# Films with (11-20) faces: electron affinity and minimum direct gap

We ran r2SCAN calculations in the unnamed code for 7 films with (11-20) faces. The table shows the resulting electron affinity and minimum direct gap.

```json
[
  {"crystal": "La2O3(11-20)", "crystal structure": "P-3m1", "film": "7.8 Å", "electron affinity (eV)": 0.9, "minimum direct gap (eV)": 3.27},
  {"crystal": "MgO(11-20)", "crystal structure": "wurtzite", "film": "8.3 Å", "electron affinity (eV)": 2.1, "minimum direct gap (eV)": 3.71},
  {"crystal": "MgSe(11-20)", "crystal structure": "wurtzite", "film": "4.2 Å", "electron affinity (eV)": 2.9, "minimum direct gap (eV)": 3.86},
  {"crystal": "Si3Ge(11-20)", "crystal structure": "R3m", "film": "7.8 Å, H-capped", "electron affinity (eV)": 3.4, "minimum direct gap (eV)": 1.42},
  {"crystal": "MgCdS2(11-20)", "crystal structure": "P3m1", "film": "6.1 Å", "electron affinity (eV)": 3.4, "minimum direct gap (eV)": 3.05},
  {"crystal": "CsIBr2(11-20)", "crystal structure": "R-3m", "film": "16.1 Å", "electron affinity (eV)": 4.0, "minimum direct gap (eV)": 2.21},
  {"crystal": "CdSnO3(11-20)", "crystal structure": "R-3", "film": "11.0 Å", "electron affinity (eV)": 5.4, "minimum direct gap (eV)": 1.61}
]
```

Of all crystals in the table, CdSnO3(11-20) has the largest electron affinity (5.4 eV). La2O3(11-20) has the smallest electron affinity (0.9 eV). Compare the minimum direct gap and electron affinity columns. Mostly, where the minimum direct gap is larger, the electron affinity is smaller. The trend is not strict. For MgSe(11-20) the minimum direct gap is 3.86 eV, for La2O3(11-20) it is 3.27 eV. So MgSe(11-20) has the larger minimum direct gap. But the electron affinity of MgSe(11-20) (2.9 eV) is larger than that of La2O3(11-20) (0.9 eV).